## The effective electron mass, band gap and effective hole mass of crystals that contain sulfur from calculation

Listed below are the effective electron mass, band gap and effective hole mass of 6 crystals that contain sulfur. All values were calculated with vdW-DF-C09 in SIESTA 5.4.2.

```
crystal,electron mass (mₑ),band gap (eV),hole mass (mₑ)
WS2 (P6_3/mmc),0.51,0.85,0.62
GeSnS2 (Cc),0.21,0.80,0.33
Ta3VS10 (Pm),0.94,0.43,1.31
CaGe4S5 (I4/mmm),0.11,0.34,0.07
Ge2Sb2Te4S (R3m),0.20,0.32,0.56
Ge2As2Te4S (R3m),0.17,0.31,0.23
```

- The crystals with a larger effective electron mass mostly also have a larger band gap.
- One exception is Ta3VS10, whose effective electron mass (0.94 mₑ) is larger than that of WS2 (0.51 mₑ) while its band gap (0.43 eV) is smaller than that of WS2 (0.85 eV).
- The band gap is largest for WS2 (0.85 eV) and smallest for Ge2As2Te4S (0.31 eV).